### Results for crystals that contain mercury: volume per atom and density

The table lists volume per atom and density for 6 crystals that contain mercury. All values were calculated with PBEsol in GPAW 26.7.0.

| crystal | structure | volume per atom (Å³) | density (g/cm³) |
|---|---|---|---|
| Cu2HgSnS4 | I-42m | 20.968 | 5.7 |
| Mg3Hg5SeS7 | P3m1 | 24.836 | 5.8 |
| Sr2CdHg4Sn | R-3m | 25.520 | 9.8 |
| Hg2Sn | antifluorite | 27.277 | 10.5 |
| CdHg2Te2Se | Imm2 | 32.350 | 7.3 |
| CsHgBr3 | P6_3/mmc | 34.605 | 5.5 |

We find no clear trend of the density with the volume per atom in this set. The relation used here is simple. Density is the mean atomic mass in u divided by the volume per atom in Å³, times 1.6605 for g/cm³. The largest volume per atom is found for CsHgBr3, with 34.605 Å³. The smallest is found for Cu2HgSnS4, with 20.968 Å³. The 3 crystals that contain tin have a mean volume per atom of 24.588 Å³. The others have a mean of 30.597 Å³.